**Crystals that contain gallium and their calculated band gaps**

The values in the table come from PW91 calculations in GPAW and give the band gaps of 10 crystals that contain gallium. The crystal structures come from an earlier relaxation with PBE. The column for mean atomic mass comes from the formula alone and not from the calculations.

| crystal | structure | band gap (eV) | mean atomic mass (u) |
|---|---|---|---|
| AlGaAsN | R3m | 0.00 | 46 |
| YGaN2 | P4/mmm | 0.00 | 47 |
| Ga2S3 | R-3c | 0.26 | 47 |
| AlGaIn2N4 | I-4 | 0.89 | 48 |
| AlGaIn2S6 | R3 | 0.59 | 52 |
| GaInP2 | Cm | 0.87 | 62 |
| Al3GaSb2As2 | Fmm2 | 0.49 | 68 |
| GaInAsN | R3m | 0.00 | 68 |
| Ga2SbP | R3m | 0.00 | 73 |
| GaInSbAs | Pmm2 | 0.00 | 95 |

The 5 crystals that contain indium have a mean band gap of 0.47 eV, the others a mean of 0.15 eV. We find no clear connection between the mean atomic mass and the band gap of these crystals.